Summary of Drude plasma energy, lattice parameter c and mean nearest-neighbour distance for crystals of space group P4mm that contain nitrogen

The table lists the Drude plasma energy, lattice parameter c and mean nearest-neighbour distance of 7 crystals of space group P4mm that contain nitrogen, calculated with PBEsol in VASP 6.6.1.

```
crystal   Drude plasma energy (eV)  c (Å)  mean nearest-neighbour distance (Å)
Nb2Cr2CN                     5.334  7.214                                2.041
Nb2Si2CN                     5.832  6.962                                2.054
HfV2WN2                      5.696  7.303                                2.089
HfWMo2N2                     4.349  7.727                                2.156
Nb2W2CN                      4.972  7.730                                2.157
HfNb2WN2                     4.611  8.025                                2.183
Zr2Nb2CN                     4.297  9.090                                2.199
```

For Drude plasma energy, the extremes were Nb2Si2CN at 5.832 eV and Zr2Nb2CN at 4.297 eV. On the whole, the lattice parameter c fell as the Drude plasma energy rose, though not in every case. This did not hold for HfV2WN2 and Nb2Cr2CN. HfV2WN2 had a higher Drude plasma energy (5.696 eV, against 5.334 eV for Nb2Cr2CN), and yet its lattice parameter c was larger: 7.303 Å against 7.214 Å. Calculations of this kind do not tell whether every crystal here can be made. Some of them exist only on paper.